Computed mean nearest-neighbour distance and elastic constant C11 of crystals of two elements

For 9 crystals of two elements, the table gives the mean nearest-neighbour distance and elastic constant C11. These values come from calculations with revPBE+D3(BJ), carried out in CP2K.

\begin{tabular}{lrr}
\hline
crystal & mean nearest-neighbour distance (Å) & C11 (GPa) \\
\hline
MgO (rock salt) & 2.112 & 308.00 \\
CdS (zinc blende) & 2.531 & 69.03 \\
CdSe (zinc blende) & 2.641 & 61.04 \\
InSe (P6\_3/mmc) & 2.661 & 64.88 \\
AgSe3 (Im-3m) & 2.728 & 137.17 \\
CdTe (zinc blende) & 2.810 & 52.80 \\
Ag3Au (Cu3Au type) & 2.855 & 167.69 \\
Bi2Se3 (R-3m) & 2.898 & 97.73 \\
Bi2Te3 (R-3m) & 3.097 & 83.83 \\
\hline
\end{tabular}

The elastic constant C11 spans from 52.80 GPa for CdTe up to 308.00 GPa for MgO. Between the mean nearest-neighbour distance and the elastic constant C11 there is no clear relation in this table. If we change only one element and move it down its group, the elastic constant C11 falls at each step: CdS 69.03 GPa, CdSe 61.04 GPa, CdTe 52.80 GPa.